## Calculated electron affinity, band gap and ionisation energy for films with (11-20) faces

Below are the electron affinity, band gap and ionisation energy for 11 films with (11-20) faces, calculated with WC as implemented in SIESTA 5.4.2. These calculations start from structures that had already been relaxed with r2SCAN.

| crystal | crystal structure | film | electron affinity (eV) | band gap (eV) | ionisation energy (eV) |
|---|---|---|---|---|---|
| K4HgP2(11-20) | R-3m | 11.2 Å | 1.3 | 0.742 | 2.014 |
| Al2GaSb3(11-20) | P3m1 | 4.3 Å | 3.5 | 1.400 | 4.949 |
| AlInO3(11-20) | R3c | 7.7 Å | 4.8 | 1.789 | 6.552 |
| Zn5Te4Se(11-20) | R3m | 8.5 Å | 3.4 | 1.955 | 5.359 |
| TiSiC2(11-20) | P3m1 | 9.7 Å | 3.1 | 0.924 | 3.977 |
| GeSn4Te4Se(11-20) | R3m | 6.5 Å | 4.1 | 0.636 | 4.731 |
| MgZn4Te5(11-20) | R3m | 6.5 Å | 3.5 | 1.852 | 5.360 |
| Ge3Sn(11-20) | P3m1 | 8.3 Å, H-capped | 3.3 | 1.234 | 4.554 |
| In2AsP(11-20) | R3m | 8.5 Å | 3.8 | 1.178 | 4.994 |
| BaS(11-20) | NiAs type | 6.6 Å | 2.0 | 1.383 | 3.399 |
| GaInO3(11-20) | R3c | 7.9 Å | 5.5 | 1.365 | 6.844 |

There is a general tendency for the ionisation energy to be higher where the electron affinity is larger, with some exceptions. The trend breaks for GeSn4Te4Se(11-20) relative to Zn5Te4Se(11-20), where a larger electron affinity (4.1 eV rather than 3.4 eV) comes with an ionisation energy that is lower, namely 4.731 eV rather than 5.359 eV. Looking at the electron affinity, the extremes are GaInO3(11-20) at 5.5 eV and K4HgP2(11-20) at 1.3 eV. Splitting the table, the 3 crystals that contain indium come to a mean electron affinity of 4.7 eV, and the others to 3.0 eV.